The table lists the electronic permittivity and bulk modulus of 9 crystals of three elements. I calculated all values with PBE in Quantum ESPRESSO.

| crystal | structure | electronic relative permittivity | bulk modulus (GPa) |
|---|---|---|---|
| CsNaCl2 | R-3m | 2.5 | 16.0 |
| CsCaF3 | cubic perovskite | 2.3 | 47.2 |
| Cd3PbF8 | Pm-3m | 3.1 | 85.7 |
| Li2BrCl | P4/mmm | 3.2 | 28.4 |
| Sc2GaN3 | P-3m1 | 9.7 | 201.5 |
| SnSiO4 | Cmmm | 4.2 | 221.3 |
| Al3As2P | Imm2 | 9.1 | 72.1 |
| ScInN2 | P3m1 | 6.9 | 130.0 |
| TiNiSi | half-Heusler | 21.5 | 157.5 |

Where the bulk modulus is higher, the electronic permittivity is mostly higher too. SnSiO4 does not follow this: its bulk modulus is higher than that of Al3As2P (221.3 GPa against 72.1 GPa), yet its electronic permittivity is lower (4.2 against 9.1). At the top of the bulk modulus range is SnSiO4 with 221.3 GPa, and at the bottom is CsNaCl2 with 16.0 GPa.